### Computed surface energy and mean nearest-neighbour distance of films with (110) faces that contain carbon

The following surface energy and mean nearest-neighbour distance of 9 films with (110) faces that contain carbon were calculated with UPET 0.3.1 at the PET-OMat-S level.

```
crystal         crystal structure    film  surface energy (J/m²)  mean nearest-neighbour distance (Å)
TiC(110)                rock salt   6.1 Å                    3.3                               2.0378
Ti4CN3(110)                P4/mmm   4.2 Å                    1.4                               2.0643
HfTaNbC3(110)                I4mm   4.5 Å                    1.5                               2.1799
Zr2CN(110)                 P4/mmm   4.7 Å                    1.4                               2.1952
GdC2(110)                  I4/mmm   7.8 Å                    0.5                               1.7005
Hf4NbC5(110)               I4/mmm   9.1 Å                    1.6                               2.2503
TaNbC2(110)                P4/mmm   6.7 Å                    1.2                               2.1866
Ta2Nb3CN4(110)             I4/mmm   4.4 Å                    1.1                               2.1584
TaC(110)              zinc blende  10.2 Å                    2.0                               2.0511
```

The mean nearest-neighbour distance of Hf4NbC5(110), 2.2503 Å, is the largest mean nearest-neighbour distance listed, while that of GdC2(110), 1.7005 Å, is the smallest mean nearest-neighbour distance. In this set, surface energies and mean nearest-neighbour distances vary without any clear connection.